Below are 9 crystals with the cubic perovskite structure. We calculated their elastic constant C11, shear modulus, mean nearest-neighbour distance and maximum zone-centre phonon frequency without LO shift with PBE, using VASP.

```
crystal  C11 (GPa)  shear modulus (GPa)  mean nearest-neighbour distance (Å)  max. phonon at Γ, no LO shift (cm⁻¹)
CsHgCl3         45                 10.4                                 2.92                                192.69
CsCdCl3         53                 14.1                                 2.88                                205.97
TlHgCl3         47                  8.7                                 2.89                                215.80
RbCdCl3         55                 13.2                                 2.86                                222.69
KCdCl3          56                 12.5                                 2.85                                232.57
TiInO3         274                 68.2                                 2.12                                501.66
TaZnO3         397                 64.8                                 2.16                                519.64
SrNbO3         345                 84.0                                 2.20                                578.89
CaMoO3         355                 62.8                                 2.14                                651.27
```

The maximum zone-centre phonon frequency without LO shift spans from 192.69 cm⁻¹ for CsHgCl3 to 651.27 cm⁻¹ for CaMoO3. As a rule, a higher maximum zone-centre phonon frequency without LO shift comes with a higher elastic constant C11. There may be exceptions. Take TlHgCl3 and CsCdCl3. The maximum zone-centre phonon frequency without LO shift of TlHgCl3 is higher (215.80 cm⁻¹ vs. 205.97 cm⁻¹), but its elastic constant C11 is lower (47 GPa vs. 53 GPa). This goes against the trend. Down one group, with all else fixed: KCdCl3 232.57 cm⁻¹, RbCdCl3 222.69 cm⁻¹, CsCdCl3 205.97 cm⁻¹. The maximum zone-centre phonon frequency without LO shift decreases at each step.